The table lists the ionisation energy, surface energy, minimum direct gap and electron affinity of 13 films with (11-20) faces, calculated with PBEsol in Quantum ESPRESSO.

```json
[
  {"crystal": "CsRbH2(11-20)", "crystal structure": "R-3m", "film": "4.3 Å", "ionisation energy (eV)": 3.16, "surface energy (J/m²)": 0.20, "minimum direct gap (eV)": 2.3, "electron affinity (eV)": 0.818},
  {"crystal": "NaLaO2(11-20)", "crystal structure": "R-3m", "film": "5.5 Å", "ionisation energy (eV)": 3.38, "surface energy (J/m²)": 1.21, "minimum direct gap (eV)": 1.8, "electron affinity (eV)": 1.559},
  {"crystal": "CaLiGaAs2(11-20)", "crystal structure": "P3m1", "film": "8.3 Å", "ionisation energy (eV)": 4.15, "surface energy (J/m²)": 0.64, "minimum direct gap (eV)": 0.6, "electron affinity (eV)": 3.522},
  {"crystal": "Ba2HF3(11-20)", "crystal structure": "R3m", "film": "4.4 Å", "ionisation energy (eV)": 4.28, "surface energy (J/m²)": 0.39, "minimum direct gap (eV)": 3.5, "electron affinity (eV)": 0.815},
  {"crystal": "ScAlN2(11-20)", "crystal structure": "P3m1", "film": "6.7 Å", "ionisation energy (eV)": 4.44, "surface energy (J/m²)": 1.59, "minimum direct gap (eV)": 2.3, "electron affinity (eV)": 2.174},
  {"crystal": "In5BiSb4(11-20)", "crystal structure": "R3m", "film": "9.3 Å", "ionisation energy (eV)": 4.49, "surface energy (J/m²)": 0.40, "minimum direct gap (eV)": 0.6, "electron affinity (eV)": 3.844},
  {"crystal": "AlBSbAs(11-20)", "crystal structure": "P3m1", "film": "7.5 Å", "ionisation energy (eV)": 4.54, "surface energy (J/m²)": 0.16, "minimum direct gap (eV)": 0.5, "electron affinity (eV)": 4.313},
  {"crystal": "CaZn2SbAs(11-20)", "crystal structure": "P3m1", "film": "4.3 Å", "ionisation energy (eV)": 4.63, "surface energy (J/m²)": 0.55, "minimum direct gap (eV)": 1.6, "electron affinity (eV)": 3.130},
  {"crystal": "AlGaInSb3(11-20)", "crystal structure": "P3m1", "film": "8.9 Å", "ionisation energy (eV)": 4.69, "surface energy (J/m²)": 0.50, "minimum direct gap (eV)": 1.1, "electron affinity (eV)": 4.008},
  {"crystal": "In2AsP(11-20)", "crystal structure": "P3m1", "film": "6.3 Å", "ionisation energy (eV)": 5.36, "surface energy (J/m²)": 0.58, "minimum direct gap (eV)": 1.4, "electron affinity (eV)": 4.277},
  {"crystal": "Al2PN(11-20)", "crystal structure": "P3m1", "film": "5.2 Å", "ionisation energy (eV)": 5.39, "surface energy (J/m²)": 0.81, "minimum direct gap (eV)": 1.6, "electron affinity (eV)": 4.004},
  {"crystal": "GaP(11-20)", "crystal structure": "wurtzite", "film": "5.7 Å", "ionisation energy (eV)": 5.69, "surface energy (J/m²)": 0.84, "minimum direct gap (eV)": 1.5, "electron affinity (eV)": 4.645},
  {"crystal": "ZnGaPS(11-20)", "crystal structure": "R3m", "film": "5.7 Å", "ionisation energy (eV)": 5.70, "surface energy (J/m²)": 0.75, "minimum direct gap (eV)": 1.2, "electron affinity (eV)": 4.569}
]
```

As a tendency, a larger electron affinity goes with a smaller minimum direct gap. Compare GaP(11-20) with CaLiGaAs2(11-20): the electron affinity is 4.645 eV against 3.522 eV, so larger for GaP(11-20), while the minimum direct gap of GaP(11-20) is larger, 1.5 eV against 0.6 eV.

Of all the entries, Ba2HF3(11-20) has the largest minimum direct gap, at 3.5 eV. The smallest minimum direct gap, 0.5 eV, is found for AlBSbAs(11-20). Crystals that contain antimony (4 in the table) average 1.0 eV in minimum direct gap, and the rest 1.8 eV.